**Outward shift of the neighbours, defect formation energy and density of states near the Fermi level for a set of point defects in crystals that contain tungsten**

The table lists the outward shift of the neighbours, defect formation energy and density of states near the Fermi level of 9 point defects in crystals that contain tungsten, calculated with PBE+D3(BJ) in VASP.

| crystal | crystal structure | defect | mean outward shift of neighbours (Å) | defect formation energy (eV) | DOS within 0.4 eV of the Fermi level (states/eV per atom) |
|---|---|---|---|---|---|
| VW2MoS8 | Pmm2 | S-on-W antisite (site 1 of 2), cell of 24 atoms | 0.03 | 5.7 | 0.39 |
| NbWS4 | Pmmn | W vacancy, cell of 23 atoms | 0.07 | 5.4 | 0.46 |
| TaWTeS3 | P3m1 | Te vacancy, cell of 23 atoms | -0.09 | 2.2 | 0.41 |
| NbWMo2S8 | P3m1 | S vacancy (site 4 of 8), cell of 35 atoms | 0.06 | 2.8 | 0.21 |
| NbWTe2S2 | P-6m2 | W vacancy, cell of 23 atoms | -0.10 | 2.1 | 0.58 |
| Nb2WMoSe8 | Pmm2 | Nb vacancy (site 2 of 2), cell of 23 atoms | -0.01 | 5.2 | 0.60 |
| NbW2MoSe8 | Pmm2 | W vacancy (site 1 of 2), cell of 23 atoms | -0.04 | 4.9 | 0.62 |
| TaW2MoS8 | P3m1 | W vacancy (site 2 of 2), cell of 35 atoms | 0.00 | 6.0 | 0.22 |
| TiWMo2Se8 | P-6m2 | Se vacancy (site 4 of 4), cell of 35 atoms | -0.07 | 3.3 | 0.21 |

Crystals with a higher defect formation energy tend to have a larger outward shift of the neighbours as well. The Nb vacancy in Nb2WMoSe8 and the S vacancy in NbWMo2S8 go against this tendency. The defect formation energy of the Nb vacancy in Nb2WMoSe8 is higher (5.2 eV against 2.8 eV), while its outward shift of the neighbours is smaller: -0.01 Å against 0.06 Å. The W vacancy in TaW2MoS8 and the W vacancy in NbWS4 also go against the trend. The W vacancy in TaW2MoS8 has the higher defect formation energy of the two, 6.0 eV against 5.4 eV, and still its outward shift of the neighbours is smaller, with 0.00 Å for the W vacancy in TaW2MoS8 and 0.07 Å for the W vacancy in NbWS4. Among these crystals, the outward shift of the neighbours is largest for the W vacancy in NbWS4 and smallest for the W vacancy in NbWTe2S2, at 0.07 Å and -0.10 Å respectively.

Each defect is neutral, and its energy is given for exchange of atoms with the pure elements.